A table of computed electron affinity and ionisation energy for films that contain nitrogen

The table lists 10 films that contain nitrogen with their electron affinity and ionisation energy. We calculated these values with LDA, using CP2K 2026.2. The crystal structures were relaxed beforehand with PBEsol.

| crystal | crystal structure | film | electron affinity (eV) | ionisation energy (eV) |
|---|---|---|---|---|
| Si3N4(0001) | P6_3/m | 5.8 Å | 4.15 | 6.6 |
| NaN3(100) | C2/m | 14.8 Å | 1.76 | 5.8 |
| GaAl3N4(010) | Cm | 4.7 Å | 3.85 | 5.7 |
| B2PN(11-20) | P3m1 | 4.3 Å | 5.54 | 5.6 |
| GaAlN2(100) | P-4m2 | 4.7 Å | 4.27 | 5.6 |
| AlIn2P2N(11-20) | P3m1 | 7.7 Å | 4.67 | 5.6 |
| AlBN2(010) | Pmc2_1 | 5.0 Å | 3.39 | 5.4 |
| Mg2SiSnN4(100) | I-4 | 4.7 Å | 3.99 | 4.8 |
| ScInN2(001) | I4_1/amd | 6.8 Å | 4.14 | 4.2 |
| Sc2AlN3(001) | I4/mmm | 13.0 Å | 3.44 | 3.5 |

The ionisation energy reaches its maximum of 6.6 eV for Si3N4(0001). Its minimum, 3.5 eV, belongs to Sc2AlN3(001). No systematic dependence of the electron affinity on the ionisation energy appears in these data.